Listed below are 17 point defects in crystals that contain germanium together with their outward shift of the neighbours, defect formation energy and maximum shift of a host atom. All values were calculated with PBEsol using VASP.

| crystal | crystal structure | defect | mean outward shift of neighbours (Å) | defect formation energy (eV) | max. shift of a host atom (Å) |
|---|---|---|---|---|---|
| Si7GeSn2 | Imm2 | Si vacancy (site 3 of 7), cell of 29 atoms | -0.386 | 1.40 | 0.450 |
| SiGe3O8 | C2 | O vacancy (site 4 of 4), cell of 23 atoms | -0.293 | 3.99 | 0.525 |
| TiNiGe | Pnma | Ge vacancy, cell of 23 atoms | -0.126 | 3.62 | 0.197 |
| Pt4SiGe3 | Pm | Pt vacancy (site 3 of 4), cell of 31 atoms | -0.088 | 1.53 | 0.231 |
| Ru4Si3Ge | R3 | Ru-on-Ge antisite, cell of 32 atoms | -0.029 | 2.22 | 0.225 |
| Co4Si3Ge | R3 | Co-on-Ge antisite, cell of 32 atoms | -0.028 | 1.30 | 0.094 |
| Si3Ge3C2 | R3m | Si-on-Ge antisite (next to 4 Si), cell of 32 atoms | -0.026 | -0.21 | 0.028 |
| Pd6Si2Ge | P-62m | Pd vacancy (11-fold site), cell of 26 atoms | 0.001 | 1.58 | 0.136 |
| ZnCu6Ge | P-6m2 | Zn-on-Cu antisite (site 2 of 2), cell of 24 atoms | 0.016 | 0.00 | 0.078 |
| SiGe5N8 | I-4 | Ge vacancy (site 1 of 2), cell of 27 atoms | 0.032 | 8.32 | 0.143 |
| SiGe5 | Cm | Ge-on-Si antisite, +1.5% biaxial strain in the (11-20) plane, cell of 24 atoms | 0.038 | 0.09 | 0.046 |
| Si5Ge3Sn4 | Cm | Ge-on-Si antisite (site 2 of 5), cell of 36 atoms | 0.038 | -0.15 | 0.043 |
| Si5GeN8 | Pm | Si vacancy (site 3 of 5), cell of 27 atoms | 0.150 | 11.78 | 0.176 |
| Si3Ge3N8 | R-3m | Si vacancy, cell of 27 atoms | 0.161 | 9.79 | 0.269 |
| Si8GeSn3 | Cm | Sn-on-Si antisite (site 4 of 8), cell of 36 atoms | 0.168 | -0.04 | 0.186 |
| In2Ge2O7 | Fd-3m | In-on-Ge antisite, cell of 44 atoms | 0.199 | 3.18 | 0.260 |
| Si2GeSn3N8 | Pm | Si vacancy (site 1 of 2), cell of 27 atoms | 0.288 | 10.32 | 0.596 |

A tendency can be seen for the defect formation energy to be higher in crystals whose maximum shift of a host atom is larger. An exception is found for the Si vacancy in Si7GeSn2 and the Ge vacancy in SiGe5N8: the maximum shift of a host atom of the Si vacancy in Si7GeSn2 is larger (0.450 Å against 0.143 Å), yet its defect formation energy is lower (1.40 eV against 8.32 eV).

A further exception is seen for the In-on-Ge antisite in In2Ge2O7 and the Si vacancy in Si5GeN8, where the In-on-Ge antisite in In2Ge2O7 has the larger maximum shift of a host atom (0.260 Å vs. 0.176 Å) while its defect formation energy, 3.18 eV, is lower than that of the Si vacancy in Si5GeN8, 11.78 eV. For the Si vacancy in Si5GeN8, a defect formation energy of 11.78 eV is calculated, which is the highest in the table. The lowest defect formation energy is that of the Si-on-Ge antisite in Si3Ge3C2, -0.21 eV. The mean defect formation energy is 10.05 eV for the 4 crystals that contain nitrogen and 1.42 eV for all others.

Defect energies are for neutral defects, with atoms exchanged with the pure elements.